### Densities of states near the Fermi level of crystals of space group I4/mmm that contain oxygen

Below are calculated densities of states near the Fermi level for 10 crystals of space group I4/mmm that contain oxygen. Method: r2SCAN+rVV10, program: VASP. All structures come from an earlier relaxation with r2SCAN. Mean atomic mass is listed for reference. It follows from the formula.

```json
[
  {"crystal": "In2NiO4", "DOS within 0.2 eV of the Fermi level (states/eV per atom)": 0.10, "mean atomic mass (u)": 50.3},
  {"crystal": "La2BiO2", "DOS within 0.2 eV of the Fermi level (states/eV per atom)": 0.15, "mean atomic mass (u)": 103.8},
  {"crystal": "Ba2IrO4", "DOS within 0.2 eV of the Fermi level (states/eV per atom)": 0.52, "mean atomic mass (u)": 75.8},
  {"crystal": "Sc2NiO4", "DOS within 0.2 eV of the Fermi level (states/eV per atom)": 0.09, "mean atomic mass (u)": 30.4},
  {"crystal": "La2SbO2", "DOS within 0.2 eV of the Fermi level (states/eV per atom)": 0.17, "mean atomic mass (u)": 86.3},
  {"crystal": "La2AsO2", "DOS within 0.2 eV of the Fermi level (states/eV per atom)": 0.22, "mean atomic mass (u)": 76.9},
  {"crystal": "Sr2CrO4", "DOS within 0.2 eV of the Fermi level (states/eV per atom)": 0.42, "mean atomic mass (u)": 41.6},
  {"crystal": "Sr2VO4", "DOS within 0.2 eV of the Fermi level (states/eV per atom)": 0.28, "mean atomic mass (u)": 41.5},
  {"crystal": "Y2NiO4", "DOS within 0.2 eV of the Fermi level (states/eV per atom)": 0.06, "mean atomic mass (u)": 42.9},
  {"crystal": "Ga2NiO4", "DOS within 0.2 eV of the Fermi level (states/eV per atom)": 0.13, "mean atomic mass (u)": 37.4}
]
```

There is no clear trend linking mean atomic mass to density of states near the Fermi level among these crystals. Splitting the table: 4 crystals contain nickel, and their mean density of states near the Fermi level is 0.10 states/eV per atom, against 0.29 states/eV per atom for the remaining ones.